We look at the band gap and effective electron mass of 6 crystals that contain scandium. The numbers are calculated, not measured. The method is TPSS, and the program is VASP 6.6.1. The atomic positions and cells had already been relaxed with PBEsol. Mean atomic mass needs no calculation of the crystal. The formula fixes it.

| crystal | structure | band gap (eV) | mean atomic mass (u) | electron mass (mₑ) |
|---|---|---|---|---|
| Sc2InN3 | I4/mmm | 0.6 | 41 | 0.290 |
| Y3ScGaInN6 | Cm | 0.9 | 48 | 0.301 |
| ScInO3 | R3c | 3.0 | 42 | 0.385 |
| YSc2AlO6 | P-6m2 | 3.8 | 30 | 0.633 |
| Y2ScAlO6 | R-3 | 4.6 | 35 | 0.842 |
| ScAl3O6 | R3 | 5.4 | 22 | 2.485 |

The range of the band gap runs from 0.6 eV for Sc2InN3 to 5.4 eV for ScAl3O6. Ordering by band gap reproduces the order by effective electron mass exactly.